The table lists 7 crystals with the half-Heusler structure together with their lattice parameter a and density. All values were calculated with PBE+D3(BJ) in CP2K 2026.2.

```
crystal   a (Å)  density (g/cm³)
CaHF     5.4259             2.50
LiZnAs   5.8728             4.83
MgCuSn   6.2054             5.74
LiAgO    5.3232             5.76
LiAgTe   6.5080             5.84
ZnInAs   6.5604             6.00
MgAuSn   6.4600             8.38
```

For the density, the two ends of the range are MgAuSn and CaHF. MgAuSn sits at the top with 8.38 g/cm³, and CaHF sits at the bottom with 2.50 g/cm³. Most crystals with a higher density also have a larger lattice parameter a. This is a tendency, not a strict rule. The tendency does not hold everywhere. Take LiAgO and LiZnAs. The density of LiAgO is 5.76 g/cm³ and that of LiZnAs is 4.83 g/cm³, so LiAgO has the higher density. Even so, the lattice parameter a of LiAgO is smaller than that of LiZnAs, 5.3232 Å compared with 5.8728 Å. LiAgO and LiAgTe have nearly the same density, 5.76 g/cm³ and 5.84 g/cm³. Their values of lattice parameter a, however, differ clearly: 5.3232 Å against 6.5080 Å.